# Computed products of resistivity and mean free path for crystals of three elements

This table holds products of resistivity and mean free path for 8 crystals of three elements. The calculations used PBE as implemented in VASP 6.6.1. The mean atomic mass is not a calculated result. It follows from the formula.

```
crystal,resistivity × mean free path (×10⁻¹⁶ Ω m²),mean atomic mass (u)
LaFe2Si2 (I4/mmm),15.51,61.4
TaAl2Ru3 (P4/mmm),14.29,89.7
LaAl3Ni (I4mm),13.71,55.7
Sc2AlRu3 (P-3m1),10.64,70.0
MgCd2Ag3 (P-3m1),10.16,95.5
TaVB4 (Immm),7.70,45.9
Co2NiAg (P4mm),7.14,71.1
CoNi2Pd (Cmmm),6.12,70.7
```

Sorted by mean atomic mass, the crystals show no clear pattern in product of resistivity and mean free path.